## Calculated ionisation energy, electron affinity and band gap of single layers

This table covers 13 single layers. For each, it gives the ionisation energy, electron affinity and band gap. We calculated them with r2SCAN in GPAW. All structures were first relaxed with PBEsol. The calculations here used those structures.

```
crystal     ionisation energy (eV)  electron affinity (eV)  band gap (eV)
Na2SnH6O6                    6.336                   1.604            4.7
LiBiCl4                      7.671                   4.388            3.3
Na2SnH6S6                    5.916                   2.743            3.2
MnPbI2Cl2                    6.303                   3.358            2.9
Na2SnH6Se6                   5.637                   3.279            2.4
InSe                         5.664                   3.548            2.1
PbS                          4.529                   2.573            2.0
MoS2                         6.146                   4.236            1.9
ZrHfSnS6                     6.825                   5.413            1.4
Hf2PtSnS8                    6.573                   5.327            1.2
CdS                          5.413                   4.216            1.2
In2Se3                       6.523                   5.769            0.8
InGeSbTe4                    5.143                   4.849            0.3
```

The smallest electron affinity belongs to Na2SnH6O6 (1.604 eV). The largest belongs to In2Se3 (5.769 eV). The band gap tends to fall as the electron affinity rises. When the electron affinity is larger, the band gap is mostly smaller.

LiBiCl4 and PbS go against this trend. LiBiCl4 has the larger electron affinity of the two, 4.388 eV against 2.573 eV. Yet its band gap is larger: 3.3 eV against 2.0 eV. Among these crystals, 3 contain sodium. Their mean electron affinity is 2.542 eV. For the rest it is 4.368 eV.